Table of maximum instantaneous d-shell moment and maximum lasting d-shell moment for crystals of three elements

The table lists 11 crystals of three elements together with their maximum instantaneous d-shell moment and maximum lasting d-shell moment, calculated with PBEsol+DMFT in w2dynamics 1.1.5 on the bands of Quantum ESPRESSO 7.5. The geometries on which these values rest were obtained by relaxation with PBEsol. The DMFT results are for the paramagnetic state at 600 K. Mean atomic masses are included for reference. They are fixed by the formula and are not calculated quantities.

```
crystal   structure  mean atomic mass (u)  max. instantaneous moment of a d shell (μB)  max. lasting moment of a d shell (μB)
ZnCuO2       P4/mmm                 40.23                                        0.963                                   0.92
TiIn3C3    P6_3/mmc                 61.19                                        1.539                                   0.28
Fe2Se2S          C2                 60.34                                        1.675                                   0.35
FeRh2S4        C2/m                 55.70                                        1.754                                   0.83
HfTiAg3        P4mm                109.99                                        1.763                                   0.56
Fe6Ge2B       P-62m                 54.57                                        2.196                                   1.62
Fe6CoGe      P4/mmm                 58.33                                        2.537                                   2.23
Fe2Ni5Pd     I4/mmm                 63.95                                        2.828                                   2.64
MnCo5Pt2     I4/mmm                 92.47                                        3.540                                   3.31
CaMn2Sb2      P-3m1                 78.69                                        3.717                                   3.58
Mn3Ni2Pt       Pmma                 79.55                                        3.855                                   3.73
```

Of all crystals listed, Mn3Ni2Pt has the largest maximum lasting d-shell moment (3.73 μB) and TiIn3C3 the smallest (0.28 μB). A larger maximum instantaneous d-shell moment goes, as a rule, with a larger maximum lasting d-shell moment. The tendency does not hold for Fe2Se2S and ZnCuO2. With a maximum instantaneous d-shell moment of 1.675 μB, Fe2Se2S exceeds ZnCuO2 (0.963 μB), but the maximum lasting d-shell moment of Fe2Se2S, 0.35 μB, is smaller than that of ZnCuO2, 0.92 μB.